## Calculated lattice parameter a, bulk modulus and Young's modulus of crystals with the zinc-blende structure

This report covers 11 crystals with the zinc-blende structure. For each of them I calculated the lattice parameter a, bulk modulus and Young's modulus with RPBE in SIESTA, and the table gives the values.

\begin{tabular}{lrrr}
\hline
crystal & a (Å) & bulk modulus (GPa) & Young's modulus (GPa) \\
\hline
WC & 4.722 & 264 & 82.9 \\
HfN & 4.941 & 190 & 219.3 \\
TiC & 4.760 & 162 & 113.1 \\
ZnSe & 5.810 & 60 & 69.6 \\
SiGe & 5.675 & 72 & 136.1 \\
SiC & 4.408 & 211 & 438.5 \\
CdS & 6.029 & 46 & 45.5 \\
GeSn & 6.323 & 42 & 69.8 \\
SnC & 5.155 & 109 & 193.1 \\
AlSb & 6.279 & 48 & 75.6 \\
MgSe & 6.090 & 46 & 50.3 \\
\hline
\end{tabular}

GeSn comes out with the largest lattice parameter a in the table, 6.323 Å, while the smallest lattice parameter a, 4.408 Å, belongs to SiC. Broadly, a crystal with a higher bulk modulus has a smaller lattice parameter a in these results. The trend fails for AlSb and CdS. AlSb leads in bulk modulus, 48 GPa to 46 GPa, and yet its lattice parameter a of 6.279 Å is larger than the 6.029 Å of CdS. I split the table: the mean lattice parameter a is 4.761 Å for the 4 crystals that contain carbon and 5.878 Å for the remaining ones.